# Effective electron mass, in-plane Young's modulus and mean nearest-neighbour distance calculated for sheets that contain sulfur

The table summarizes the effective electron mass, in-plane Young's modulus and mean nearest-neighbour distance computed for 7 sheets that contain sulfur, using the r2SCAN method as implemented in VASP.

| crystal | electron mass (mₑ) | in-plane Young's modulus (N/m) | mean nearest-neighbour distance (Å) |
|---|---|---|---|
| SnSeS | 0.3 | 68.7 | 2.632 |
| Zr2SeS3 | 0.5 | 75.0 | 2.586 |
| Al4TeSeS2 | 0.4 | 76.7 | 2.378 |
| GaS | 0.5 | 91.5 | 2.333 |
| ZrS3 | 0.6 | 91.8 | 2.335 |
| TiS3 | 0.6 | 96.2 | 2.242 |
| W2Se3S | 0.3 | 129.4 | 2.472 |

Among the crystals listed, SnSeS exhibits the largest mean nearest-neighbour distance, at 2.632 Å, while TiS3 exhibits the smallest, at 2.242 Å. A larger effective electron mass is generally accompanied by a smaller mean nearest-neighbour distance, although the trend is not strict. An exception is provided by Zr2SeS3 and Al4TeSeS2: Zr2SeS3 has the larger effective electron mass (0.5 mₑ against 0.4 mₑ), yet its mean nearest-neighbour distance is larger (2.586 Å against 2.378 Å).